Distance to the site's neighbours and change in volume per atom for point defects in crystals that contain cadmium

The table below gives calculated distance to the site's neighbours and change in volume per atom for 8 point defects in crystals that contain cadmium, obtained with r2SCAN as implemented in VASP.

| crystal | crystal structure | defect | mean distance to neighbours (Å) | change in volume (%) |
|---|---|---|---|---|
| Cd3Hg3Te4Se2 | Cm | I-doped, cell of 24 atoms | 3.157 | 4.229 |
| CdSnAs2 | I-42d | 12.5% Al | 2.495 | -0.595 |
| CdSe | wurtzite | 12.5% Sb | 2.761 | 2.151 |
| K2CdSe2O6 | R-3m | Al-doped, cell of 44 atoms | 1.684 | 0.251 |
| CdSnSe2 | P4/mmm | In-doped, cell of 32 atoms | 3.049 | 0.720 |
| MgCd5S6 | P3m1 | Te-doped, cell of 36 atoms | 2.779 | 1.856 |
| Cd2Hg3Te3Se2 | Cm | P-doped, cell of 30 atoms | 2.499 | -1.297 |
| TiCd2SnO6 | R3 | In-doped, cell of 40 atoms | 2.229 | 0.088 |

Crystals with a larger distance to the site's neighbours generally also have a larger change in volume per atom, although the pattern is not without exceptions. One counter-example is P-doped Cd2Hg3Te3Se2, whose distance to the site's neighbours of 2.499 Å is larger than the 1.684 Å of Al-doped K2CdSe2O6. Even so, its change in volume per atom is smaller, at -1.297 % compared with 0.251 %.